**A table of substitution energy, change in volume per atom and distance to the site's neighbours for selenium-doped crystals that contain sulfur**

The substitution energy, change in volume per atom and distance to the site's neighbours of 9 selenium-doped crystals that contain sulfur were calculated with MACE-MPA-0+D3(BJ) in MACE, and the results are collected in the following table.

```
crystal    crystal structure                      defect  substitution energy (eV)  change in volume (%)  mean distance to neighbours (Å)
BiSI                    Pnma  Se-doped, cell of 24 atoms                      1.34                −1.583                            2.863
BiSb3Te5S                R3m  Se-doped, cell of 40 atoms                     −0.21                −0.667                            2.838
InSbS                   C2/m  Se-doped, cell of 36 atoms                      0.23                 0.339                            2.694
Mo4Te3S5                P3m1  Se-doped, cell of 48 atoms                      0.35                 0.358                            2.539
HfSnS4                  P3m1  Se-doped, cell of 24 atoms                      0.26                 0.742                            2.676
WMo3S8                  Pmm2  Se-doped, cell of 24 atoms                      0.53                 0.768                            2.519
ZnHgS2                    Cm  Se-doped, cell of 36 atoms                      0.13                 0.881                            2.536
CuBiSCl2                Cmcm  Se-doped, cell of 30 atoms                      0.30                 1.012                            2.414
MoTeS                  P-3m1  Se-doped, cell of 24 atoms                      0.26                 1.110                            2.552
```

The distance to the site's neighbours and the change in volume per atom tend to move in opposite directions: where the distance to the site's neighbours is larger, the change in volume per atom is usually smaller. Se-doped MoTeS and Se-doped WMo3S8 go against this tendency. Se-doped MoTeS has the larger distance to the site's neighbours (2.552 Å against 2.519 Å), yet its change in volume per atom is larger: 1.110 % against 0.768 %. The distance to the site's neighbours is largest for Se-doped BiSI, at 2.863 Å, and smallest for Se-doped CuBiSCl2, at 2.414 Å. Taking the 3 crystals that contain molybdenum as one group, we find a mean distance to the site's neighbours of 2.537 Å, and for all other crystals 2.670 Å. In what follows the defects are neutral, and the energies assume that atoms are exchanged with the pure elements.